Calculated values of degree of spin polarisation near the Fermi level, formation energy and density of states near the Fermi level for 19 crystals of four elements are collected in the table. All calculations used PBE and were run in Quantum ESPRESSO 7.5.

```
crystal             degree of spin polarisation (%)  formation energy (eV/atom)  DOS within 0.2 eV of the Fermi level (states/eV per atom)
BaCaFe2O6 (P4/mmm)                             21.2                     −1.9402                                                       0.22
La2TiMnO6 (P4/mmm)                             33.9                     −2.8881                                                       0.32
RuPbSO2 (P4/mmm)                               11.1                     −0.5637                                                       0.70
Sr2ZrRuO6 (P4/mmm)                             74.9                     −2.5171                                                       0.23
SrCaFe2O6 (P4/mmm)                             28.8                     −1.9910                                                       0.21
MnAlNiSi (F-43m)                               36.6                     −0.3709                                                       0.56
ScRuBi2O6 (R3)                                 98.0                     −1.5953                                                       0.47
NaRu2BiO6 (R3)                                 44.2                     −1.0729                                                       0.45
MnCoNi3Pd3 (P-4m2)                             68.1                     −0.0597                                                       1.07
LaMnSbO (P4/nmm)                               11.4                     −1.6344                                                       0.63
RbAlCuN2 (P-4m2)                               28.0                     −0.0949                                                       0.50
FeCo2NiB2 (Cm)                                 53.5                     −0.2248                                                       1.04
ZrTiCrN3 (P3m1)                                 3.9                     −1.2732                                                       0.39
LiScFe2O4 (P4/mmm)                             57.7                     −1.8248                                                       0.43
HfTiCr2N4 (P2/m)                               67.4                     −1.0860                                                       0.26
Fe2Ni3Pd2Pt (Pmm2)                             57.2                     −0.1002                                                       0.80
NaLaRu2O6 (I-42m)                              34.4                     −1.6625                                                       0.53
YZrFe2Co2 (Imm2)                               49.0                     −0.1900                                                       0.89
MnFe3Ni2Pd2 (P4mm)                             58.7                     −0.0443                                                       0.77
```

Among these crystals, the degree of spin polarisation near the Fermi level is highest for ScRuBi2O6 (98.0 %) and lowest for ZrTiCrN3 (3.9 %). No consistent trend links the degree of spin polarisation near the Fermi level to the formation energy here.